# A table of volume per atom and Young's modulus for crystals that contain yttrium

In this example we consider 12 crystals that contain yttrium. For each of them the volume per atom and Young's modulus were calculated at the PBEsol level using the unnamed plane-wave code, and the results are collected in the following table.

| crystal | volume per atom (Å³) | Young's modulus (GPa) |
|---|---|---|
| YNbN2 (P6_3/mmc) | 11.9 | 416.13 |
| YSc5N6 (C2/m) | 11.7 | 370.26 |
| YScN2 (C2/m) | 12.8 | 330.10 |
| Y3Sc2InN6 (P3m1) | 12.9 | 290.57 |
| Y6ScAlN8 (C2/m) | 13.2 | 284.20 |
| Ce2YO3 (P-3m1) | 14.4 | 234.28 |
| LuY3O6 (R3) | 14.1 | 173.79 |
| LaYV2O8 (I-4) | 12.4 | 143.07 |
| Y3ScCu4 (Im-3m) | 19.2 | 97.35 |
| YSb (rock salt) | 28.6 | 93.33 |
| KNaY4Cu2S8 (Amm2) | 21.4 | 82.88 |
| Y4GaAgHg2 (R-3m) | 23.7 | 77.96 |

Of the crystals in the table, YNbN2 has the highest Young's modulus, 416.13 GPa, and Y4GaAgHg2 has the lowest, 77.96 GPa. There is a general tendency for the volume per atom to be smaller where the Young's modulus is higher. The tendency does not hold for every pair. Compare Y6ScAlN8 and LaYV2O8: Y6ScAlN8 has the higher Young's modulus (284.20 GPa against 143.07 GPa), while its volume per atom is larger (13.2 Å³ against 12.4 Å³). Averaged over the 5 crystals that contain nitrogen, the Young's modulus comes to 338.25 GPa, compared with 128.95 GPa for the others.